### Computed density of states near the Fermi level and work function of films that contain silicon

We compute the density of states near the Fermi level and work function of 8 films that contain silicon with LDA, using SIESTA 5.4.2, and collect the results in the table. We take the crystal structures as relaxed with r2SCAN and do not relax them again.

| crystal | crystal structure | film | DOS within 0.2 eV of the Fermi level (states/eV per atom) | work function (eV) |
|---|---|---|---|---|
| Pt2Si(10-10) | P-62m | 22.5 Å | 0.25 | 5.2 |
| SrAuSi3(100) | I4mm | 6.6 Å | 0.49 | 3.9 |
| WSiC2(11-20) | R3m | 7.7 Å | 0.40 | 4.8 |
| Hf2Si(100) | I4/mcm | 13.0 Å | 0.61 | 2.7 |
| CoPtSi2(010) | Pmc2_1 | 5.9 Å | 0.47 | 4.9 |
| NiPdSiGe(001) | P2_1 | 16.7 Å | 0.41 | 4.6 |
| PdPtSi2(010) | Pmc2_1 | 12.0 Å | 0.48 | 4.9 |
| TiTa2Si3Ge3(001) | C2 | 6.7 Å | 0.92 | 4.4 |

Of all entries, TiTa2Si3Ge3(001) has the highest density of states near the Fermi level, at 0.92 states/eV per atom, and Pt2Si(10-10) has the lowest, at 0.25 states/eV per atom. A larger work function tends to go with a lower density of states near the Fermi level in this set. An exception is PdPtSi2(010), whose work function of 4.9 eV is larger than that of NiPdSiGe(001) (4.6 eV), while its density of states near the Fermi level, 0.48 states/eV per atom, is higher than that of NiPdSiGe(001), 0.41 states/eV per atom. Averaged over the 3 crystals that contain platinum, the density of states near the Fermi level comes to 0.40 states/eV per atom, against 0.57 states/eV per atom for the rest.